**Computed values of net spin moments per atom across crystals of three elements**

For 14 crystals of three elements, the net spin moments per atom were calculated with LDA using GPAW. The results are collected in the following table. The crystal structures used in these calculations had previously been relaxed with PBEsol. The mean atomic mass requires no calculation of the crystal, as it is fixed by the chemical formula.

```
crystal       structure  net moment per atom (μB)  mean atomic mass (u)
FeCo3Pd2           P3m1                      1.33                  74.2
MnZnSe2           P-6m2                      1.20                  69.6
MnCoSb     half-Heusler                      0.95                  78.5
Mn3FeIr12         Im-3m                      0.43                 158.0
Cs2MnCl6          Fm-3m                      0.33                  59.3
In2CoNi2           P3m1                      0.25                  81.2
Hf2CrN3            C2/m                      0.19                  75.2
Li6CoPb2          P-62m                      0.11                  57.2
Ti3VO8             C222                      0.07                  26.9
NbVSe4             Cmmm                      0.01                  76.6
MnCdTe2              Cm                      0.00                 105.6
MnCdSe2              Cm                      0.00                  81.3
Co3RuSi4             R3                      0.00                  48.8
NaFeSe2        P4_12_12                      0.00                  59.2
```

Sorting the crystals by net spin moment per atom does not bring out any consistent trend in the mean atomic mass.